Point defects in crystals that contain titanium, change in volume per atom and distance to the site's neighbours

The table lists change in volume per atom and distance to the site's neighbours for 13 point defects in crystals that contain titanium, all computed with PET-OMat-S in UPET.

| crystal | crystal structure | defect | change in volume (%) | mean distance to neighbours (Å) |
|---|---|---|---|---|
| Zr3Ti3SiGe2 | P-62m | Sb-doped, cell of 54 atoms | 0.8 | 2.8862 |
| ScTiCo4 | F-43m | Ta-doped, cell of 24 atoms | 0.2 | 2.8342 |
| HfTiO4 | Pmn2_1 | Cl-doped, cell of 24 atoms | -0.3 | 2.6868 |
| ZrTi3Si4 | Pm | 8.33% V | -0.7 | 2.6662 |
| Ti2TaCo9 | P4/mmm | 11.1% Al | 3.0 | 2.6251 |
| Ti2Pt2SiGe | P-4m2 | 25% Ta, −0.75% biaxial strain in the (001) plane | 1.0 | 2.5508 |
| TiMoN2 | P3m1 | Bi-doped, cell of 32 atoms | 4.1 | 2.3952 |
| HfTi2CN2 | Imm2 | Mo-doped, cell of 30 atoms | 0.2 | 2.2306 |
| Ti2CN | R-3m | 25% O | -0.4 | 2.2004 |
| Ti2CrN3 | P-3m1 | Mo-doped, cell of 24 atoms | 0.6 | 2.1645 |
| Ti3N2O3 | Cm | 16.7% Nb | 2.6 | 2.0622 |
| LiTi2InO6 | R3 | Al-doped, cell of 40 atoms | -3.0 | 1.9859 |
| LaTi2TaO8 | I-4m2 | Sb-doped, cell of 36 atoms | 1.8 | 1.9716 |

There is no clear relation between the distance to the site's neighbours and the change in volume per atom in this table.